We begin with a table of 7 crystals that contain oxygen. It shows the formation energy, effective hole mass, birefringence and density of each crystal, calculated in the unnamed code with PBEsol.

```
crystal     structure  formation energy (eV/atom)  hole mass (mₑ)  birefringence, extraordinary less ordinary index  density (g/cm³)
KLi7O4          P-43m                      -1.561            3.14                                              0.00            2.121
TiO2         P4_2/mnm                      -3.114            2.90                                              0.25            4.281
K2BrClO6          R3m                      -0.775            1.98                                             -0.13            2.868
KLiNb2O6          R3m                      -2.564            1.58                                             -0.12            4.317
MgTiZnSnO6         R3                      -2.292            1.47                                             -0.22            5.391
Sr2HfSnO6       Fm-3m                      -2.849            1.17                                              0.00            6.948
BaSr5O6         P-62m                      -2.696            0.78                                              0.05            5.439
```

Of the crystals in the table, KLi7O4 has the largest effective hole mass, 3.14 mₑ, and BaSr5O6 has the smallest, 0.78 mₑ. The table suggests an inverse connection between effective hole mass and density. Crystals with a larger effective hole mass usually show a lower density. Not every crystal fits this picture. For TiO2 the effective hole mass is 2.90 mₑ, which is larger than the 1.98 mₑ of K2BrClO6, but for K2BrClO6 the density is 2.868 g/cm³, and that of TiO2, 4.281 g/cm³, is higher.